The table lists the maximum shift of a host atom, defect formation energy, gap between filled and empty levels and outward shift of the neighbours of 9 point defects in crystals that contain zinc. All values were calculated with PBEsol in the unnamed plane-wave code.

```
crystal,crystal structure,defect,max. shift of a host atom (Å),defect formation energy (eV),gap between filled and empty levels (eV),mean outward shift of neighbours (Å)
ZnCdHg2Te4,I-4,"Cd-on-Zn antisite, cell of 32 atoms",0.1,0.082,0.02,0.14
Mg2Zn4Te5Se,P3m1,"Zn-on-Mg antisite (site 1 of 2), cell of 36 atoms",0.2,0.787,0.80,-0.12
ZnHg2Te3,C2,"Zn vacancy, cell of 23 atoms",0.5,1.473,0.00,-0.09
ZnHg3Se2S2,Pmm2,"Se vacancy, cell of 31 atoms",0.8,1.518,0.62,-0.11
ZnCd5S6,P3m1,"S vacancy (site 3 of 6), cell of 47 atoms",0.5,2.875,1.20,-0.29
Zn2CdSe3,P6_3mc,"Zn vacancy (site 2 of 2), cell of 47 atoms",0.2,3.129,0.00,-0.09
Zn4SeS3,P3m1,"S vacancy (site 3 of 3), cell of 31 atoms",0.7,3.805,1.10,-0.24
Zn3CdSn2O8,Pm,"Zn vacancy (site 1 of 3), cell of 27 atoms",1.8,4.722,0.00,0.08
MgZnSiO4,Imma,"O vacancy (next to 1 Mg, 1 Si and 2 Zn), cell of 27 atoms",0.3,5.181,1.29,-0.13
```

The largest outward shift of the neighbours in the table belongs to the Cd-on-Zn antisite in ZnCdHg2Te4, at 0.14 Å. The smallest belongs to the S vacancy in ZnCd5S6, at -0.29 Å. As a rule, a larger gap between filled and empty levels goes with a smaller outward shift of the neighbours in this table. The tendency does not hold for the Cd-on-Zn antisite in ZnCdHg2Te4 and the Zn vacancy in ZnHg2Te3. The gap between filled and empty levels of the Cd-on-Zn antisite in ZnCdHg2Te4 is 0.02 eV, that of the Zn vacancy in ZnHg2Te3 is 0.00 eV. The outward shift of the neighbours of the Cd-on-Zn antisite in ZnCdHg2Te4 is 0.14 Å, that of the Zn vacancy in ZnHg2Te3 is -0.09 Å, so it is larger for the Cd-on-Zn antisite in ZnCdHg2Te4. Averaged over the 3 crystals that contain sulfur, the outward shift of the neighbours is -0.21 Å. Averaged over the others, it is -0.03 Å. Each defect is neutral. Its energy assumes that atoms are exchanged with the pure elements.